### Table of electron affinity, band gap and ionisation energy for single layers

This table gives the electron affinity, band gap and ionisation energy of 12 single layers as calculated with LDA in GPAW 26.7.0. All calculations start from structures that were relaxed earlier with PBE+D3(BJ).

| crystal | electron affinity (eV) | band gap (eV) | ionisation energy (eV) |
|---|---|---|---|
| BiBr3 | 4.234 | 2.843 | 7.077 |
| HfPt2Se6 | 4.758 | 0.632 | 5.390 |
| Bi2Sb4Te9 | 4.290 | 0.757 | 5.047 |
| ZnSe | 3.948 | 2.166 | 6.114 |
| Hf3Se2S4 | 5.418 | 0.595 | 6.013 |
| BiSb3Te5Se | 4.621 | 0.602 | 5.223 |
| LiInI2Br2 | 5.047 | 1.603 | 6.650 |
| Mg4H2O5 | 1.133 | 2.708 | 3.841 |
| NbIBrO | 4.720 | 0.686 | 5.406 |
| PbO | 2.764 | 2.317 | 5.081 |
| Hf4Se3S5 | 5.415 | 0.655 | 6.070 |
| MoSe2 | 4.032 | 1.529 | 5.561 |

The band gap and the electron affinity move mostly in opposite directions: a larger band gap usually goes with a smaller electron affinity. LiInI2Br2 and BiSb3Te5Se go against this tendency: LiInI2Br2 has the larger band gap (1.603 eV against 0.602 eV), yet its electron affinity is larger, 5.047 eV against 4.621 eV. A further exception is BiBr3: its band gap of 2.843 eV is larger than that of ZnSe (2.166 eV), yet its electron affinity of 4.234 eV is larger than that of ZnSe, which is 3.948 eV. A mean band gap of 0.627 eV is found for the 3 crystals that contain hafnium, compared with 1.690 eV for all others.